# Calculated density and mean nearest-neighbour distance for crystals of space group Pmn2_1

Below are the density and mean nearest-neighbour distance of 10 crystals of space group Pmn2_1. We calculated them with MACE-MPA-0, using MACE 0.3.16. Mean atomic mass comes from the chemical formula alone. No calculation was needed for it.

```
crystal   mean atomic mass (u)  density (g/cm³)  mean nearest-neighbour distance (Å)
PdIrSi2                  88.70           10.047                                2.417
AlCuRu2                  73.17            9.059                                2.641
AlCo2Sb                  66.65            7.778                                2.478
TiCoSiGe                 51.88            6.359                                2.422
GeSnO4                   42.56            6.346                                1.963
TaVO5                    44.56            5.521                                1.824
Cd2SeS                   83.96            4.947                                2.609
SiGe3                    61.49            4.510                                2.414
Al2PN                    24.74            2.772                                2.043
Al2PCl                   30.10            1.832                                2.251
```

The largest mean nearest-neighbour distance belongs to AlCuRu2, with 2.641 Å. The smallest mean nearest-neighbour distance belongs to TaVO5, with 1.824 Å. Compare the mean atomic mass with the mean nearest-neighbour distance. In most cases the crystal whose mean atomic mass is higher also has the larger mean nearest-neighbour distance. PdIrSi2 is an exception. Its mean atomic mass is higher than that of AlCuRu2 (88.70 u against 73.17 u). Yet its mean nearest-neighbour distance is smaller: 2.417 Å against 2.641 Å.